Gathered in the table are 12 point defects in crystals that contain lithium, together with their change in volume per atom, density of states near the Fermi level and distance to the site's neighbours as calculated with VASP 6.6.1 using PBEsol.

| crystal | crystal structure | defect | change in volume (%) | DOS within 0.4 eV of the Fermi level (states/eV per atom) | mean distance to neighbours (Å) |
|---|---|---|---|---|---|
| Li4RhH4 | I4/m | Pd-doped, cell of 36 atoms | 0.3 | 0.13 | 1.7980 |
| LiTi2O4 | spinel | 6.25% B | 2.0 | 0.18 | 2.0595 |
| Ba2LiOsO6 | Fm-3m | 4.17% S | 3.2 | 0.49 | 2.2445 |
| LiTiO2 | R-3m | Cl-doped, cell of 28 atoms | 4.5 | 0.38 | 2.2864 |
| LiFeP | P4/nmm | 25% Cu | -4.3 | 0.57 | 2.6574 |
| CaLi2ZrAs4 | P4mm | 25% Mg | 1.9 | 0.26 | 2.6617 |
| Li2ZnPd4Sn | R-3m | In-doped, cell of 32 atoms | 1.9 | 0.38 | 2.7067 |
| LiC6 | P6/mmm | Zn-doped, cell of 28 atoms | 17.9 | 0.18 | 2.7461 |
| Li3Au | Fm-3m | Mg-doped, cell of 32 atoms | 0.5 | 0.34 | 2.7645 |
| Li3Ag | P6_3/mmc | Mg-doped, cell of 24 atoms | 1.2 | 0.34 | 2.8882 |
| LiCd | R-3m | 6.25% In | 0.8 | 0.35 | 3.0022 |
| LiMg2 | P-3m1 | Ag-doped, cell of 24 atoms | -2.7 | 0.44 | 3.0867 |

Knowing the change in volume per atom of a crystal in this set says little about its density of states near the Fermi level, since the two vary without any evident pattern. Of the crystals in the table, LiFeP with 25% Cu has the highest density of states near the Fermi level, at 0.57 states/eV per atom, while Pd-doped Li4RhH4 has the lowest, at 0.13 states/eV per atom.